## Change in volume per atom and distance to the site's neighbours of gallium-doped crystals

The table below lists the change in volume per atom and distance to the site's neighbours of 11 gallium-doped crystals, calculated with PET-MAD-S 1.6 in UPET.

```
crystal     crystal structure                      defect  change in volume (%)  mean distance to neighbours (Å)
In                     I4/mmm  Ga-doped, cell of 32 atoms                −0.843                           3.2762
SnPb2TeSe2               C2/m  Ga-doped, cell of 30 atoms                −0.940                           3.0790
Ir5Sn7                   I4mm  Ga-doped, cell of 36 atoms                −0.681                           2.9544
MoSi2                  P6_222  Ga-doped, cell of 27 atoms                 0.731                           2.6416
W2MoSi6                  C222  Ga-doped, cell of 36 atoms                 0.469                           2.6367
Si3Ge4Sn                P-43m  Ga-doped, cell of 32 atoms                 0.362                           2.4621
Si7Ge3                     Cm  Ga-doped, cell of 30 atoms                 0.581                           2.3994
ThCoSi3                  I4mm  Ga-doped, cell of 25 atoms                 0.863                           2.3756
CoSi2                fluorite  Ga-doped, cell of 24 atoms                 1.040                           2.3630
WSiC2                    P3m1  Ga-doped, cell of 48 atoms                 0.984                           1.9968
Al2PN                     R3m  Ga-doped, cell of 52 atoms                 0.050                           1.9733
```

On the whole, the distance to the site's neighbours runs against the change in volume per atom. Where the change in volume per atom is larger, the distance to the site's neighbours is usually smaller. Compare Ga-doped MoSi2 with Ga-doped Al2PN. The former has the larger change in volume per atom, 0.731 % against 0.050 %, but its distance to the site's neighbours is larger, 2.6416 Å against 1.9733 Å. Of the crystals in the table, Ga-doped CoSi2 has the largest change in volume per atom, at 1.040 %, and Ga-doped SnPb2TeSe2 has the smallest, at −0.940 %.